Crystals that contain vanadium and their computed maximum zone-centre phonon frequency without LO shift, minimum optical phonon frequency and formation energy

Here is what I got for 13 crystals that contain vanadium. The table lists their maximum zone-centre phonon frequency without LO shift, minimum optical phonon frequency and formation energy, all calculated with r2SCAN in the unnamed plane-wave code.

| crystal | structure | max. phonon at Γ, no LO shift (cm⁻¹) | min. optical phonon at Γ (cm⁻¹) | formation energy (eV/atom) |
|---|---|---|---|---|
| TaNbV2O10 | Pm | 994.7 | 36.9 | −2.6963 |
| HfVN2 | Pmmn | 682.1 | 138.3 | −1.4675 |
| HfVN2 | P-6m2 | 656.0 | 181.9 | −1.3740 |
| Ta3VN4 | P-6m2 | 651.8 | 105.1 | −1.2990 |
| TaVN | P4/nmm | 553.6 | 109.2 | −1.0001 |
| ThVB4 | Cmmm | 897.1 | 135.1 | −0.7049 |
| V3As | Pm-3n | 323.8 | 155.3 | −0.5310 |
| V3Pt | Pm-3n | 276.7 | 95.7 | −0.4865 |
| TaVMoC2 | R3m | 666.8 | 107.8 | −0.4723 |
| TiVSi2 | Pmmm | 443.4 | 89.9 | −0.4203 |
| V3Co | Pm-3n | 378.8 | 171.2 | −0.1698 |
| VCrNi8 | P4/m | 283.6 | 162.4 | −0.0250 |
| ZrVMo2 | P2/m | 268.8 | 135.1 | 0.0902 |

The minimum optical phonon frequency ranges from 36.9 cm⁻¹ for TaNbV2O10 up to 181.9 cm⁻¹ for HfVN2 (P-6m2). In this set, the maximum zone-centre phonon frequency without LO shift and the minimum optical phonon frequency don't seem to be connected in any obvious way. The 4 crystals that contain tantalum have a mean minimum optical phonon frequency of 89.8 cm⁻¹, the others one of 140.5 cm⁻¹. The maximum zone-centre phonon frequency without LO shift of HfVN2 (P-6m2) (656.0 cm⁻¹) is very close to that of Ta3VN4 (651.8 cm⁻¹). Their minimum optical phonon frequency is not: I get 181.9 cm⁻¹ and 105.1 cm⁻¹.